## Point defects in crystals that contain gallium: maximum shift of a host atom and outward shift of the neighbours

Below are the calculated maximum shift of a host atom and outward shift of the neighbours of 15 point defects in crystals that contain gallium. The calculations used PBE as implemented in the unnamed code.

| crystal | crystal structure | defect | max. shift of a host atom (Å) | mean outward shift of neighbours (Å) |
|---|---|---|---|---|
| ScGa2InSe6 | P-3m1 | Se vacancy (next to 1 Ga and 3 In), cell of 39 atoms | 1.710 | -0.36 |
| Ga2SbAs | P-4m2 | Ga vacancy, cell of 31 atoms | 0.468 | -0.30 |
| AlGa2In5Sb8 | Amm2 | Ga-on-Sb antisite (next to 2 Ga and 2 In), cell of 32 atoms | 0.207 | -0.17 |
| AlGaAg2Se4 | I-4 | Al-on-Ag antisite (site 2 of 2), cell of 40 atoms | 0.126 | -0.12 |
| Ga4P3N | P-4m2 | P vacancy (site 1 of 2), cell of 31 atoms | 0.117 | -0.12 |
| AlGa2N3 | Cm | N vacancy (site 3 of 6), cell of 35 atoms | 0.086 | -0.07 |
| Al3Ga3Bi2As4 | Cm | Ga-on-As antisite (site 2 of 2), cell of 48 atoms | 0.138 | -0.02 |
| GaInAsN | R3m | As-on-Ga antisite, cell of 28 atoms | 0.066 | -0.02 |
| GaInCu2O4 | P-6m2 | Ga-on-Cu antisite (site 1 of 3), cell of 48 atoms | 0.090 | 0.02 |
| Al2GaIn2P5 | Pm | Al-on-P antisite (site 6 of 10), cell of 40 atoms | 0.238 | 0.11 |
| Ga3InO6 | R3 | In vacancy, cell of 39 atoms | 0.334 | 0.12 |
| GaAlN2 | R-3m | Al vacancy, cell of 51 atoms | 0.155 | 0.15 |
| AlGaB4N6 | Cm | N vacancy (site 4 of 6), cell of 35 atoms | 0.616 | 0.18 |
| AlGa5N6 | Cm | Ga vacancy (site 4 of 5), cell of 23 atoms | 0.228 | 0.20 |
| AlGaInN3 | Cm | Al vacancy (site 1 of 2), cell of 23 atoms | 0.383 | 0.30 |

Sorting the crystals by outward shift of the neighbours does not bring any clear order into their maximum shifts of a host atom. The largest maximum shift of a host atom in the table belongs to the Se vacancy in ScGa2InSe6 (1.710 Å), the smallest to the As-on-Ga antisite in GaInAsN (0.066 Å).